The following table contains 9 point defects in crystals that contain aluminium. For each, the maximum shift of a host atom, defect formation energy, density of states near the Fermi level and outward shift of the neighbours were computed with PBEsol in the unnamed code.

| crystal | crystal structure | defect | max. shift of a host atom (Å) | defect formation energy (eV) | DOS within 0.4 eV of the Fermi level (states/eV per atom) | mean outward shift of neighbours (Å) |
|---|---|---|---|---|---|---|
| TiV3Al2C2 | P3m1 | Al-on-V antisite (site 1 of 3), cell of 32 atoms | 0.05 | 1.690 | 0.5 | 0.0 |
| AlCoAg | I4mm | Ag vacancy, cell of 26 atoms | 0.10 | 1.324 | 0.7 | 0.0 |
| Al5NiCu | R3m | Ni-on-Cu antisite, cell of 28 atoms | 0.05 | -0.576 | 0.4 | 0.0 |
| AlP | NiAs type | P vacancy, cell of 47 atoms | 0.08 | 1.897 | 0.1 | 0.1 |
| TiAl2 | Cmmm | Al vacancy (site 1 of 3), cell of 35 atoms | 0.08 | 1.399 | 0.6 | 0.0 |
| Al6Co3NiRu2 | Pmmm | Ni-on-Ru antisite, cell of 24 atoms | 0.04 | -0.024 | 0.4 | 0.0 |
| TiAlO3 | R3c | O vacancy, cell of 39 atoms | 0.32 | 6.165 | 0.5 | -0.1 |
| Zr6Al2Fe | P-62m | Fe-on-Zr antisite (13-fold site), cell of 27 atoms | 0.17 | 1.473 | 1.1 | -0.1 |
| ThAl2Au2 | P4/nmm | Au vacancy (4-fold site), cell of 29 atoms | 0.24 | 2.025 | 0.5 | -0.2 |

At the two ends of the range in maximum shift of a host atom are the Ni-on-Ru antisite in Al6Co3NiRu2, with 0.04 Å, and the O vacancy in TiAlO3, with 0.32 Å. In general, the defect formation energy is higher where the maximum shift of a host atom is larger, with some exceptions. Not every pair follows the trend, however. The Ag vacancy in AlCoAg has a larger maximum shift of a host atom than the Al-on-V antisite in TiV3Al2C2, with 0.10 Å compared with 0.05 Å, but its defect formation energy of 1.324 eV is lower than the 1.690 eV of the Al-on-V antisite in TiV3Al2C2. The tendency likewise fails for the Fe-on-Zr antisite in Zr6Al2Fe relative to the P vacancy in AlP. With values of 0.17 Å and 0.08 Å, the maximum shift of a host atom of the Fe-on-Zr antisite in Zr6Al2Fe is larger, whereas its defect formation energy (1.473 eV) is lower than that of the P vacancy in AlP (1.897 eV). Energies are reported for neutral defects, taking the pure elements as the reservoirs for exchanged atoms.